### Computed densities of states near the Fermi level for crystals of space group Cm

Listed here are densities of states near the Fermi level for 9 crystals of space group Cm. The values were obtained from calculations with PBEsol in GPAW 26.7.0 with local orbitals. The mean atomic mass is derived from the chemical formula rather than from the calculations.

```
crystal       mean atomic mass (u)  DOS within 0.2 eV of the Fermi level (states/eV per atom)
Li3Fe3Se4                     50.4                                                      0.890
In2SbAs                      106.6                                                      0.412
GaAlSb2                       85.1                                                      0.384
GePb4C                       152.2                                                      0.343
Si3Sn3Pb4                    126.9                                                      0.144
GeSn4C                        93.2                                                      0.141
Si4GeC                        32.8                                                      0.073
Ag2HgSiTeSe3                 101.1                                                      0.065
SiGe6Sn                       72.8                                                      0.034
```

No clear relation between the density of states near the Fermi level and the mean atomic mass is seen in this table.